# Point defects in crystals that contain oxygen: calculated maximum gap near the Fermi level, change in volume per atom and distance to the site's neighbours

For 9 point defects in crystals that contain oxygen I calculated the maximum gap near the Fermi level, change in volume per atom and distance to the site's neighbours with LDA in VASP 6.6.1. The results are in the table that follows.

```
crystal   crystal structure                                                              defect  max. gap near the Fermi level (eV)  change in volume (%)  mean distance to neighbours (Å)
Sr3Ca2O5               C2/m                                          Ba-doped, cell of 30 atoms                               2.997                   1.6                            2.598
HfTi3O8                P2/m                                                             6.25% N                               1.668                   0.7                            2.018
Mg2ZnO3               P-3m1                                                            12.5% Al                               2.613                   0.6                            1.957
MgZnO2                 P3m1                                                             4.17% N                               1.312                   0.1                            1.941
LiNbO3                  R3c                                          Ta-doped, cell of 40 atoms                               3.475                   0.1                            1.982
KLaTi2O6             P4/mmm                                          Sc-doped, cell of 40 atoms                               2.092                  -0.2                            2.650
WO3                  P4/nmm  F-doped, −0.8% biaxial strain in the (001) plane, cell of 32 atoms                               0.622                  -0.3                            1.975
KNbO3                  P4mm                     25% W, +2.25% biaxial strain in the (001) plane                               1.404                  -0.6                            1.953
BaTiO3                 Amm2                     16.7% Ni, +1% biaxial strain in the (001) plane                               0.964                  -1.4                            1.947
```

No crystal in the table exceeds Ba-doped Sr3Ca2O5 in change in volume per atom (1.6 %), and none falls below BaTiO3 with 16.7% Ni (-1.4 %). In general, a larger maximum gap near the Fermi level goes with a larger change in volume per atom in this set, with some exceptions. One exception is Ta-doped LiNbO3: its maximum gap near the Fermi level is larger than that of HfTi3O8 with 6.25% N (3.475 eV against 1.668 eV), yet its change in volume per atom is smaller (0.1 % against 0.7 %).